### Calculated longitudinal speed of sound, density, bulk modulus and volume per atom for crystals of space group Cm that contain tellurium

This file covers 9 crystals of space group Cm that contain tellurium. Their longitudinal speed of sound, density, bulk modulus and volume per atom are results of calculations with MACE-MPA-0+D3(BJ) in MACE, not measured values.

```
crystal        longitudinal speed of sound (km/s)  density (g/cm³)  bulk modulus (GPa)  volume per atom (Å³)
Hg7Te5SeS                                   2.653              7.7                38.7                 33.11
Hg7Te5S2                                    2.662              7.7                38.9                 32.50
Hg7Te5Se2                                   2.673              7.7                39.2                 33.73
In3Sb3Te5SeS3                               2.826              6.1                31.0                 27.79
ZnCdHgTe3                                   3.137              6.4                44.2                 32.83
MgZnHgTe3                                   3.324              5.8                44.2                 32.28
Mg2Cd6Te3Se4S                               3.463              5.0                43.2                 30.12
MgBeCd2Te4                                  3.534              5.1                46.2                 30.98
Mg2Cd6TeSe4S3                               3.668              4.8                46.6                 27.48
```

As a tendency, the longitudinal speed of sound is higher for crystals whose bulk modulus is higher. Hg7Te5S2 and In3Sb3Te5SeS3 run against the tendency: with a bulk modulus of 38.9 GPa against 31.0 GPa, Hg7Te5S2 has the higher bulk modulus, whereas its longitudinal speed of sound, 2.662 km/s against 2.826 km/s, is lower.

Mg2Cd6TeSe4S3 shows the highest bulk modulus in the set, 46.6 GPa, while In3Sb3Te5SeS3 shows the lowest, 31.0 GPa. Of the crystals listed, 4 contain cadmium. Their mean bulk modulus is 45.1 GPa, against 38.4 GPa for the remainder.